### Calculated mean nearest-neighbour distance, density and formation energy for crystals that contain mercury

The table below gives the mean nearest-neighbour distance, density and formation energy of 11 crystals that contain mercury, as calculated with PBE in VASP.

| crystal | structure | mean nearest-neighbour distance (Å) | density (g/cm³) | formation energy (eV/atom) |
|---|---|---|---|---|
| LaAl3Hg | I4mm | 2.773 | 6.3 | -0.40 |
| Cd3HgSe2S2 | P3m1 | 2.616 | 5.6 | -0.51 |
| NiHgPb4 | I422 | 3.031 | 11.4 | 0.12 |
| HgW6SiSe6 | P-6 | 2.701 | 10.1 | -0.02 |
| Nb6HgSn | Pm-3 | 2.720 | 9.7 | 0.00 |
| RbHg4As3 | P4/mmm | 2.911 | 8.4 | -0.01 |
| Zn5HgTeS5 | P3m1 | 2.408 | 5.0 | -0.59 |
| SrHgTe2 | R-3m | 3.192 | 6.6 | -0.74 |
| Cu2HgSnS4 | I-42m | 2.381 | 5.4 | -0.29 |
| MnHgTe2 | P-4m2 | 2.775 | 6.2 | -0.13 |
| ZnHgS2 | Cm | 2.416 | 5.9 | -0.44 |

Of all crystals listed, SrHgTe2 has the largest mean nearest-neighbour distance, at 3.192 Å, and Cu2HgSnS4 the smallest, at 2.381 Å. Where the mean nearest-neighbour distance is larger, the density is mostly higher too. Against this tendency, SrHgTe2 has a larger mean nearest-neighbour distance than HgW6SiSe6 (3.192 Å against 2.701 Å) and still a lower density (6.6 g/cm³ against 10.1 g/cm³). Likewise, MnHgTe2 does not follow the tendency when set beside Nb6HgSn. At 2.775 Å, its mean nearest-neighbour distance is larger than the 2.720 Å of Nb6HgSn, while its density (6.2 g/cm³) is lower than that of Nb6HgSn (9.7 g/cm³).